**Crystals of space group I4/mmm: formation energy, bulk modulus and volume per atom**

Below, the table shows the formation energy, bulk modulus and volume per atom of 13 crystals of space group I4/mmm, as we calculate them with PBEsol in VASP.

```
crystal   formation energy (eV/atom)  bulk modulus (GPa)  volume per atom (Å³)
AlCu5Hg2                       -0.01               129.8                 13.96
Li2YB2C                        -0.18                82.3                 12.53
TlCu2S2                        -0.29                50.8                 18.29
Sr5Pb3                         -0.38                24.8                 35.12
Al2Ni                          -0.40               133.7                 13.14
NbAl3                          -0.43               133.9                 15.65
BaAu2Se2                       -0.68                67.6                 23.36
ZrTa2C3                        -0.76               306.4                 11.48
Hf2TaC3                        -0.94               285.1                 11.74
YNi2P2                         -1.13               162.0                 13.64
Ca4As2O                        -1.76                61.6                 22.18
Zr2N2O                         -2.23               157.1                 17.56
Sr2TiO4                        -3.18               138.0                 13.44
```

Most crystals follow one pattern here: the higher the bulk modulus, the smaller the volume per atom. The trend breaks for Zr2N2O and Li2YB2C. Although the bulk modulus of Zr2N2O is higher (157.1 GPa, compared with 82.3 GPa for Li2YB2C), the volume per atom of Zr2N2O is larger (17.56 Å³, compared with 12.53 Å³).